# Calculated density and lattice parameter a for crystals of space group Pm that contain copper

The values of density and lattice parameter a below were calculated, not measured. They cover 15 crystals of space group Pm that contain copper and were obtained with EAM in LAMMPS 22 Jul 2025.

| crystal | density (g/cm³) | a (Å) |
|---|---|---|
| CoCuAu2Pd2 | 13.9 | 4.7904 |
| Cu4AgPt | 11.8 | 4.5267 |
| NiCu8Ag6Pt | 10.3 | 4.7374 |
| Co9CuAg2 | 9.1 | 6.0850 |
| Co2Cu3Ag | 9.1 | 4.4829 |
| Co5Cu2Ag | 9.0 | 5.1543 |
| CoNi5Cu2 | 8.9 | 4.3377 |
| AlCuAg4 | 8.9 | 4.9195 |
| Co3NiCu4 | 8.9 | 5.0555 |
| Al2Ni2CuAg5 | 8.3 | 4.8621 |
| Al2Ni2Cu3Ag3 | 7.8 | 4.6480 |
| AlCu4Ag | 7.8 | 4.5318 |
| AlNiCu2Ag | 7.6 | 4.6722 |
| AlNi2Cu3 | 7.6 | 4.4717 |
| Al5Cu3 | 4.5 | 4.8252 |

The lattice parameter a ranges from 4.3377 Å for CoNi5Cu2 to 6.0850 Å for Co9CuAg2. In these data, the lattice parameter a does not follow the density in any clear way.